# Volume per atom, density and formation energy for a set of crystals of space group Pmma

We calculated the volume per atom, density and formation energy for 9 crystals of space group Pmma and collected the results in the table below. The method was r2SCAN, and the program was VASP 6.6.1. The mean atomic mass in the table was not a result of the calculations. It followed directly from the chemical formula.

| crystal | volume per atom (Å³) | mean atomic mass (u) | density (g/cm³) | formation energy (eV/atom) |
|---|---|---|---|---|
| NbCd | 19.07 | 102.7 | 8.94 | 0.196 |
| NbWPC | 13.15 | 79.9 | 10.09 | -0.190 |
| InAg3O2 | 18.16 | 78.4 | 7.17 | -0.247 |
| YInCo2 | 18.15 | 80.4 | 7.35 | -0.319 |
| Ti2CoPd | 14.27 | 65.3 | 7.59 | -0.395 |
| YScAl4 | 19.09 | 40.3 | 3.50 | -0.561 |
| Li2BiSbS4 | 20.72 | 59.1 | 4.74 | -0.759 |
| ZrWN2 | 11.12 | 75.8 | 11.32 | -0.938 |
| ZrHfTiAlN | 15.99 | 71.7 | 7.45 | -1.088 |

The density was highest for ZrWN2 at 11.32 g/cm³ and lowest for YScAl4 at 3.50 g/cm³. The density and the volume per atom tended to move in opposite directions. Crystals whose density was higher mostly had a volume per atom that was smaller. The trend breaks for NbCd and YInCo2. Although the density of NbCd is higher (8.94 g/cm³, compared with 7.35 g/cm³ for YInCo2), the volume per atom of NbCd is larger (19.07 Å³, compared with 18.15 Å³). Although NbCd had the larger volume per atom, it was the denser of the two. The reason was that its atoms were heavier on average: 102.7 u against 80.4 u for YInCo2. Density is the mean atomic mass divided by the volume per atom, so the heavier atoms more than made up for the extra room.